Calculations with PET-OMat-S+D3(BJ) in UPET give the density and mean nearest-neighbour distance shown here. The set holds 13 crystals that contain indium. Unlike the other values, the mean atomic mass is not computed. It is read off the formula.

\begin{tabular}{lrrr}
\hline
crystal & mean atomic mass (u) & density (g/cm³) & mean nearest-neighbour distance (Å) \\
\hline
GaIn5Se4S2 (Cm) & 85 & 5.1 & 2.552 \\
YAlIn2N4 (I-4) & 50 & 5.7 & 2.021 \\
Sc4GaInN6 (C2/m) & 37 & 5.5 & 2.210 \\
ScGa2InO6 (R3) & 40 & 5.9 & 1.988 \\
InAgS2 (I-42d) & 72 & 4.9 & 2.495 \\
In2Se2S (P-3m1) & 84 & 5.7 & 2.687 \\
InSbTeSe2 (R3m) & 104 & 6.3 & 2.856 \\
In5CuTe8 (C2) & 118 & 5.9 & 2.726 \\
NaIn2AgSe4 (I-4) & 85 & 4.9 & 2.633 \\
GaIn3AsP3 (Pmm2) & 73 & 4.9 & 2.478 \\
Ga3In3Te2Se4 (Cm) & 94 & 5.4 & 2.562 \\
In2PN (Pmn2\_1) & 69 & 5.7 & 2.266 \\
In4Te2SeS (Pm) & 103 & 5.4 & 2.671 \\
\hline
\end{tabular}

Crystals with a larger mean nearest-neighbour distance mostly have a higher mean atomic mass as well. The trend is not strict. In2Se2S goes against this. Its mean nearest-neighbour distance is larger than that of Ga3In3Te2Se4, 2.687 Å against 2.562 Å. Yet its mean atomic mass is lower: 84 u against 94 u. The largest mean nearest-neighbour distance belongs to InSbTeSe2 (2.856 Å). The smallest mean nearest-neighbour distance belongs to ScGa2InO6 (1.988 Å).